# Volumes per atom of crystals of space group P4/mmm that contain palladium

For 8 crystals of space group P4/mmm that contain palladium, the table gives volumes per atom as calculated with SevenNet-l3i5 in SevenNet 0.13.0. The mean atomic mass follows directly from each formula.

| crystal | volume per atom (Å³) | mean atomic mass (u) |
|---|---|---|
| CoPd | 13.493 | 82.7 |
| Mn2CoPd | 13.501 | 68.8 |
| PdRu | 14.641 | 103.7 |
| AlCuPd2 | 14.038 | 75.8 |
| AuPd | 16.733 | 151.7 |
| Cu6PdRuN2 | 11.595 | 61.7 |
| CoPd3 | 14.541 | 94.5 |
| NiPd | 13.368 | 82.6 |

AuPd has the largest volume per atom, 16.733 Å³, and Cu6PdRuN2 the smallest, 11.595 Å³. The mean atomic mass mostly rises with the volume per atom: a larger volume per atom tends to mean a higher mean atomic mass. One exception is Mn2CoPd. Its volume per atom is larger than that of NiPd, 13.501 Å³ against 13.368 Å³, but its mean atomic mass is lower, 68.8 u against 82.6 u.